# Band gap, volume per atom, formation energy and density of crystals of space group P31m

Below are band gap, volume per atom, formation energy and density of 8 crystals of space group P31m. They come from PBEsol calculations run in GPAW. Calculations of this kind do not show whether all of these crystals can be made. Some exist only on paper.

| crystal | band gap (eV) | volume per atom (Å³) | formation energy (eV/atom) | density (g/cm³) |
|---|---|---|---|---|
| Ca6P3Br2Cl | 1.9 | 28.86 | -1.6129 | 2.53 |
| Ca6As3Br2Cl | 1.7 | 30.30 | -1.5949 | 3.02 |
| Ca6Sb3Br2Cl | 1.4 | 34.30 | -1.4419 | 3.23 |
| Ca6Bi3Br2Cl | 1.0 | 35.54 | -1.3432 | 4.14 |
| Ti5SiC6 | 0.0 | 11.49 | -0.4051 | 4.09 |
| PtBi2 | 0.0 | 25.46 | -0.2364 | 13.33 |
| Zr2TaSi9C12 | 0.0 | 11.62 | -0.0505 | 4.53 |
| AlMoC | 0.0 | 11.84 | 0.0049 | 6.31 |

Crystals with a larger band gap mostly have a lower formation energy. Each step down the group in Ca6P3Br2Cl 1.9 eV, Ca6As3Br2Cl 1.7 eV, Ca6Sb3Br2Cl 1.4 eV, Ca6Bi3Br2Cl 1.0 eV brings a drop in the band gap. For the 4 crystals that contain calcium, the mean band gap is 1.5 eV. For the rest it is 0.0 eV.